Point defects in crystals that contain nitrogen and their density of states near the Fermi level, change in volume per atom and distance to the site's neighbours

We calculated the density of states near the Fermi level, change in volume per atom and distance to the site's neighbours of 8 point defects in crystals that contain nitrogen with PBEsol, using VASP 6.6.1. The results are given in the table.

| crystal | crystal structure | defect | DOS within 0.4 eV of the Fermi level (states/eV per atom) | change in volume (%) | mean distance to neighbours (Å) |
|---|---|---|---|---|---|
| Hf2NbCN2 | P3m1 | Mo-doped, cell of 24 atoms | 0.30 | -0.889 | 2.2618 |
| Ta2Nb2CN3 | Cm | 12.5% Bi | 0.33 | 2.941 | 2.3915 |
| Hf3AlN | Cmcm | O-doped, cell of 30 atoms | 0.49 | -0.208 | 2.2551 |
| Ti4CN | Cmmm | Mo-doped, cell of 24 atoms | 0.54 | -0.343 | 2.0833 |
| Zr4CN3 | Pm-3m | 12.5% Pb | 0.32 | 4.994 | 2.4488 |
| ZrTiN2 | Cmmm | 25% Sn | 0.33 | 4.161 | 2.2162 |
| ZrTi2N3 | I4/mmm | Hf-doped, cell of 30 atoms | 0.39 | -0.318 | 2.1643 |
| HfTi2N3 | I4/mmm | 10% Zr | 0.37 | 1.575 | 2.2268 |

The density of states near the Fermi level is highest for Mo-doped Ti4CN and lowest for Mo-doped Hf2NbCN2. In general, a higher density of states near the Fermi level goes with a smaller distance to the site's neighbours, with some exceptions. An exception is O-doped Hf3AlN. Its density of states near the Fermi level is higher than that of ZrTiN2 with 25% Sn (0.49 states/eV per atom against 0.33 states/eV per atom), but its distance to the site's neighbours is larger: 2.2551 Å against 2.2162 Å.